For 11 films that contain nickel, the surface energy, density of states near the Fermi level and maximum atomic spin moment were calculated with PBE. The calculations were run in Quantum ESPRESSO 7.5, and the results are collected in the table below.

| crystal | crystal structure | film | surface energy (J/m²) | DOS within 0.2 eV of the Fermi level (states/eV per atom) | max. spin moment of an atom (μB) |
|---|---|---|---|---|---|
| CoNiCuSn(010) | P2_1/m | 4.3 Å | 1.09 | 1.01 | 1.70 |
| NiPd(100) | C2/m | 8.7 Å | 1.53 | 1.67 | 0.92 |
| CoNiPd(100) | I4mm | 5.3 Å | 1.90 | 1.31 | 2.04 |
| NiPt(10-10) | R-3m | 5.5 Å | 1.91 | 1.67 | 0.91 |
| FeNi(101) | P4/mmm | 10.3 Å | 2.17 | 0.88 | 2.83 |
| Co3NiCu(010) | Imm2 | 5.3 Å | 2.24 | 1.25 | 1.95 |
| Ni3Ir(11-20) | R-3m | 7.8 Å | 2.27 | 1.82 | 0.78 |
| FeNi4(100) | C2/m | 3.6 Å | 2.28 | 1.58 | 2.94 |
| FeNi2(110) | I4/mmm | 8.9 Å | 2.28 | 0.95 | 3.02 |
| Fe2Ni(110) | I4/mmm | 8.8 Å | 2.31 | 1.01 | 2.90 |
| FeNi3(100) | I4/mmm | 5.3 Å | 2.34 | 1.24 | 3.07 |

The maximum atomic spin moment ranges from 0.78 μB for Ni3Ir(11-20) to 3.07 μB for FeNi3(100). Where the maximum atomic spin moment is larger, the surface energy is mostly higher too. The tendency does not hold for CoNiPd(100) and Ni3Ir(11-20). Of the two, CoNiPd(100) has the larger maximum atomic spin moment, at 2.04 μB compared with 0.78 μB. Its surface energy, however, is lower: 1.90 J/m² compared with 2.27 J/m². The tendency is broken once more by CoNiCuSn(010) in comparison with NiPt(10-10). Of the two, CoNiCuSn(010) shows the larger maximum atomic spin moment, 1.70 μB as opposed to 0.91 μB. Its surface energy of 1.09 J/m² is lower than that of NiPt(10-10), which is 1.91 J/m². Among the 5 entries that contain iron, the mean maximum atomic spin moment is 2.95 μB. Among the other entries, it is 1.38 μB.